# Crystals that contain cadmium: density and mean nearest-neighbour distance

This table holds density and mean nearest-neighbour distance for 16 crystals that contain cadmium. The values come from PBEsol calculations in the unnamed code. The mean atomic mass is not a calculated result but follows from the formula.

```
crystal	density (g/cm³)	mean atomic mass (u)	mean nearest-neighbour distance (Å)
Ti2Cd (I4/mmm)	6.541	69.4	2.7991
Mg2CdWTe6 (Imm2)	5.058	111.0	2.6749
ZnBe2CdTe4 (Cm)	5.610	88.3	2.4991
Zn2CdSeS2 (Cmc2_1)	4.892	64.4	2.3755
Cd2SeS (Pmn2_1)	5.292	84.0	2.5475
CaCdGeP2 (P6_3mc)	4.208	57.4	2.5700
Ta2CdMo (Heusler)	13.660	142.6	2.8237
CdCu2SnS4 (I-4)	4.880	60.8	2.3264
CdAg2SnTe3S (P1)	5.907	107.7	2.5902
Cd3HgTe4 (P3m1)	6.350	131.0	2.8110
CdSe (rock salt)	7.133	95.7	2.8137
CdBiBrO2 (P2_1/m)	7.229	86.7	2.2776
Cd8CuPt3 (Pm-3m)	10.331	129.0	2.6972
ZnCd3S4 (I-42m)	4.752	66.4	2.4014
RbCd4As3 (R-3m)	5.967	95.0	2.7713
Cd2HgSe3 (P3m1)	6.459	110.4	2.6398
```

- The mean nearest-neighbour distance is largest for Ta2CdMo (2.8237 Å) and smallest for CdBiBrO2 (2.2776 Å).
- As a rule, a larger mean nearest-neighbour distance goes with a higher mean atomic mass in this table.
- Compare CaCdGeP2 and CdBiBrO2: the mean nearest-neighbour distance is 2.5700 Å against 2.2776 Å, the mean atomic mass 57.4 u against 86.7 u, so CaCdGeP2 combines a larger mean nearest-neighbour distance with a mean atomic mass that is lower.